### Table of density of states near the Fermi level and work function: films that contain tantalum

Using CP2K at the PBE level, I obtained the density of states near the Fermi level and work function of 14 films that contain tantalum, as listed below. The structures used here had already been relaxed with PBEsol.

```
crystal	crystal structure	film	DOS within 0.2 eV of the Fermi level (states/eV per atom)	work function (eV)
TaW(010)	Cmmm	11.4 Å	0.78	4.79
TaNbCN(11-20)	R3m	7.8 Å	0.40	3.95
TaMo4(0001)	–	14 Å, Mo at the surface	0.72	3.94
TaNbW2Mo2(010)	Amm2	6.8 Å	0.90	4.77
TaW3(110)	Fm-3m	4.5 Å	0.90	4.52
Ta2W3Si10(110)	–	11 Å, Ta at the surface	0.53	3.93
TaNbAsP(100)	Imm2	6.7 Å	0.50	4.82
Ta2C(11-20)	CdI2 type	7.7 Å	0.62	3.65
TaRe2(110)	I4/mmm	4.5 Å	0.81	4.71
TiTaAl2(110)	Pmmm	9.3 Å	0.89	4.57
TaNb3(110)	Fm-3m	6.9 Å	1.33	4.82
TaSi2(0001)	P6_422	8.7 Å	0.72	4.34
TaNb2B6(11-20)	–	9 Å, Ta at the surface	0.28	4.88
TaWSi4(100)	C2/m	8.0 Å	0.53	4.38
```

In this table TaNb3(110) has the highest density of states near the Fermi level, 1.33 states/eV per atom, and TaNb2B6(11-20) the lowest, 0.28 states/eV per atom. I looked for a connection between the density of states near the Fermi level and the work function but see none that is clear.